Worked example: elastic constant C33, elastic constant C12 and maximum zone-centre phonon frequency without LO shift of crystals of space group I-4m2 that contain boron

Using MACE 0.3.16 at the MACE-MPA-0 level, we computed the elastic constant C33, elastic constant C12 and maximum zone-centre phonon frequency without LO shift of 12 crystals of space group I-4m2 that contain boron. The table collects these results.

```
crystal	C33 (GPa)	C12 (GPa)	max. phonon at Γ, no LO shift (cm⁻¹)
WMoB2	594.2	289.6	604.50
FeCoB2	439.4	205.3	739.41
CrMoB2	527.7	173.0	726.37
MnMoB2	564.6	150.8	722.91
ErCoAuB2	281.6	134.5	454.35
ErCoAgB2	225.8	115.8	519.59
ScBS3	166.1	81.0	578.78
In2BAsP2	119.4	36.1	443.60
Ga2InB2P5	161.4	35.9	492.51
Ga2BSbAs2	114.4	35.0	386.44
GaB2PN2	260.2	26.7	700.68
TaNbB2O8	603.6	25.4	940.17
```

No crystal in the table exceeds TaNbB2O8 in maximum zone-centre phonon frequency without LO shift (940.17 cm⁻¹), and none falls below Ga2BSbAs2 (386.44 cm⁻¹). Crystals with a higher elastic constant C33 mostly have a higher maximum zone-centre phonon frequency without LO shift as well, although this is a tendency rather than a strict rule. WMoB2 and FeCoB2 go against this. The elastic constant C33 is higher for WMoB2 (594.2 GPa) than for FeCoB2 (439.4 GPa), whereas the maximum zone-centre phonon frequency without LO shift of WMoB2, 604.50 cm⁻¹, is lower than that of FeCoB2, 739.41 cm⁻¹. Although WMoB2 and TaNbB2O8 agree closely in elastic constant C33 (594.2 GPa and 603.6 GPa), the maximum zone-centre phonon frequency without LO shift of WMoB2 is 604.50 cm⁻¹ and that of TaNbB2O8 is 940.17 cm⁻¹.